## Densities of states near the Fermi level in crystals that contain selenium

The table lists the densities of states near the Fermi level of 7 crystals that contain selenium, calculated with r2SCAN in the unnamed plane-wave code. The geometries come from a prior relaxation with PBE+D3(BJ). The mean atomic mass is not a calculated result. It follows from the chemical formula.

```
crystal,structure,mean atomic mass (u),DOS within 0.2 eV of the Fermi level (states/eV per atom)
Ta2Se3S,P3m1,105,0.733
Sn2TeSe2S,P3m1,93,0.421
ZrSnSe4,C2/m,88,0.176
Zr3TeSe4S,P3m1,83,0.130
ReMoSeS3,P3m1,76,0.408
Nb2Se3S,P3m1,76,0.844
V2Se3S,P3m1,62,0.205
```

No consistent trend connects the densities of states near the Fermi level to the mean atomic masses in this set. The density of states near the Fermi level ranges from 0.130 states/eV per atom for Zr3TeSe4S to 0.844 states/eV per atom for Nb2Se3S. The values V2Se3S 0.205 states/eV per atom, Nb2Se3S 0.844 states/eV per atom, Ta2Se3S 0.733 states/eV per atom show that the density of states near the Fermi level is not monotonic down the group.